# Crystals of space group C2/m: formation energy, mean nearest-neighbour distance, bulk modulus and Young's modulus

For 10 crystals of space group C2/m we now have formation energy, mean nearest-neighbour distance, bulk modulus and Young's modulus, calculated at the PET-OMat-S level in UPET. They are all in the table.

\begin{tabular}{lrrrr}
\hline
crystal & formation energy (eV/atom) & mean nearest-neighbour distance (Å) & bulk modulus (GPa) & Young's modulus (GPa) \\
\hline
CoCu4 & 0.10 & 2.51 & 152.71 & 156.3 \\
Fe2Ni2Mo & 0.07 & 2.43 & 189.57 & 179.7 \\
Cu5AuSn6 & -0.05 & 2.64 & 67.00 & 72.8 \\
NbWMo2 & -0.06 & 2.77 & 243.30 & 256.3 \\
Co2Ni4Pt3 & -0.08 & 2.54 & 193.06 & 230.9 \\
FeNi2B3 & -0.27 & 1.96 & 265.13 & 316.0 \\
Si3Ge2SnN8 & -0.31 & 1.87 & 230.09 & 437.2 \\
TiAl6Mo & -0.36 & 2.69 & 120.79 & 213.8 \\
Hf4CdPt & -0.38 & 2.94 & 124.66 & 123.6 \\
Hf2Ti3CN4 & -1.62 & 2.16 & 250.15 & 375.7 \\
\hline
\end{tabular}

The bulk modulus of FeNi2B3 is highest in the table at 265.13 GPa, while that of Cu5AuSn6 is lowest at 67.00 GPa. There is a general tendency for a higher bulk modulus to come with a higher Young's modulus. Not every pair follows it. For CoCu4 the bulk modulus is 152.71 GPa and for TiAl6Mo it is 120.79 GPa, but the Young's modulus of CoCu4 (156.3 GPa) is lower than that of TiAl6Mo (213.8 GPa).